# Crystals of space group Cm: mean nearest-neighbour distance, maximum zone-centre phonon frequency without LO shift and transverse speed of sound

Each row holds one of 8 crystals of space group Cm, together with its mean nearest-neighbour distance, maximum zone-centre phonon frequency without LO shift and transverse speed of sound. The values come from PET-OMAD-S calculations run in UPET.

```json
[
  {"crystal": "Sc3AlInN5", "mean nearest-neighbour distance (Å)": 2.1580, "max. phonon at Γ, no LO shift (cm⁻¹)": 645, "transverse speed of sound (km/s)": 5.0},
  {"crystal": "HfTiC2", "mean nearest-neighbour distance (Å)": 2.1862, "max. phonon at Γ, no LO shift (cm⁻¹)": 700, "transverse speed of sound (km/s)": 4.1},
  {"crystal": "Ge7Sn3C2", "mean nearest-neighbour distance (Å)": 2.2799, "max. phonon at Γ, no LO shift (cm⁻¹)": 608, "transverse speed of sound (km/s)": 2.4},
  {"crystal": "Ga6AsP5", "mean nearest-neighbour distance (Å)": 2.3592, "max. phonon at Γ, no LO shift (cm⁻¹)": 367, "transverse speed of sound (km/s)": 3.2},
  {"crystal": "Al6AsP5", "mean nearest-neighbour distance (Å)": 2.3737, "max. phonon at Γ, no LO shift (cm⁻¹)": 438, "transverse speed of sound (km/s)": 4.0},
  {"crystal": "In6AsP5", "mean nearest-neighbour distance (Å)": 2.5515, "max. phonon at Γ, no LO shift (cm⁻¹)": 329, "transverse speed of sound (km/s)": 2.5},
  {"crystal": "GaIn4As5", "mean nearest-neighbour distance (Å)": 2.5653, "max. phonon at Γ, no LO shift (cm⁻¹)": 238, "transverse speed of sound (km/s)": 2.2},
  {"crystal": "Sr4IBr7", "mean nearest-neighbour distance (Å)": 3.0360, "max. phonon at Γ, no LO shift (cm⁻¹)": 154, "transverse speed of sound (km/s)": 1.2}
]
```

The highest transverse speed of sound in the table belongs to Sc3AlInN5, at 5.0 km/s, and the lowest to Sr4IBr7, at 1.2 km/s. Sorting by mean nearest-neighbour distance brings out a trend: the transverse speed of sound is mostly lower where the mean nearest-neighbour distance is larger, even if not in every case. For Al6AsP5 and Ge7Sn3C2 the tendency is reversed: mean nearest-neighbour distance 2.3737 Å against 2.2799 Å, transverse speed of sound 4.0 km/s against 2.4 km/s, so Al6AsP5 has the larger mean nearest-neighbour distance but the higher transverse speed of sound. In the series Al6AsP5 4.0 km/s, Ga6AsP5 3.2 km/s, In6AsP5 2.5 km/s, only one element changes, moving down its group, and the transverse speed of sound falls step by step.